Computed mean nearest-neighbour distance, band gap and effective electron mass across crystals that contain aluminium

I run PBE calculations in GPAW 26.7.0 for 10 crystals that contain aluminium, and the table shows the resulting mean nearest-neighbour distance, band gap and effective electron mass. The mean atomic mass is taken from the formula, not from the calculations.

```
crystal            mean nearest-neighbour distance (Å)  band gap (eV)  electron mass (mₑ)  mean atomic mass (u)
ScAl2GaO6 (R3)                                    1.92          4.391               0.439                    26
Al4As3P (Pmm2)                                    2.44          1.354               0.312                    45
Al2InN3 (P3m1)                                    1.94          1.098               0.187                    35
AlB3N4 (P3m1)                                     1.59          3.555               0.740                    14
AlGaCu2Te4 (I-4)                                  2.62          0.530               0.065                    92
YAl2InO6 (R32)                                    1.97          2.274               0.342                    35
MgZrAl2O6 (R32)                                   1.93          3.720               0.661                    27
Ba2TaAlO6 (Fm-3m)                                 2.17          3.558               0.898                    58
Al3In2P5 (R3m)                                    2.42          1.380               0.371                    47
YAl3P4 (Cm)                                       2.42          1.591               0.606                    37
```

I see a tendency for the band gap to be larger in crystals whose effective electron mass is larger. Compare AlB3N4 with ScAl2GaO6. The effective electron mass is 0.740 mₑ for AlB3N4 and 0.439 mₑ for ScAl2GaO6. The band gap is 3.555 eV and 4.391 eV. So AlB3N4 has the larger effective electron mass and yet the smaller band gap. AlGaCu2Te4 has the smallest band gap, 0.530 eV, and ScAl2GaO6 the largest, 4.391 eV. Of the crystals in the table, 4 contain oxygen. Their mean band gap is 3.486 eV, against 1.585 eV for the others.